Crystals of space group Pmm2 that contain tin: lattice parameter a and density

This table holds lattice parameter a and density for 10 crystals of space group Pmm2 that contain tin. The calculations used LDA as implemented in GPAW 26.7.0.

| crystal | a (Å) | density (g/cm³) |
|---|---|---|
| Zr3Hf4Sn | 3.1573 | 10.905 |
| Ni3Cu3Sn2 | 4.1905 | 9.977 |
| TiSnPb2O6 | 3.9542 | 8.871 |
| SnPbTeS | 4.2476 | 6.994 |
| Ba2TiSnO6 | 4.0148 | 6.860 |
| Sr2TiSnO6 | 3.9410 | 5.942 |
| Ge7Sn | 4.0477 | 5.515 |
| Si2GeSn | 4.0233 | 4.398 |
| Si4Ge3Sn | 3.9653 | 4.213 |
| Si7Sn | 3.9097 | 3.091 |

We see no clear link between the lattice parameter a and the density here. SnPbTeS has the largest lattice parameter a, at 4.2476 Å. Zr3Hf4Sn has the smallest lattice parameter a, at 3.1573 Å. The lattice parameter a of TiSnPb2O6 is 3.9542 Å, close to the 3.9653 Å of Si4Ge3Sn. Yet the density is 8.871 g/cm³ for TiSnPb2O6 and 4.213 g/cm³ for Si4Ge3Sn.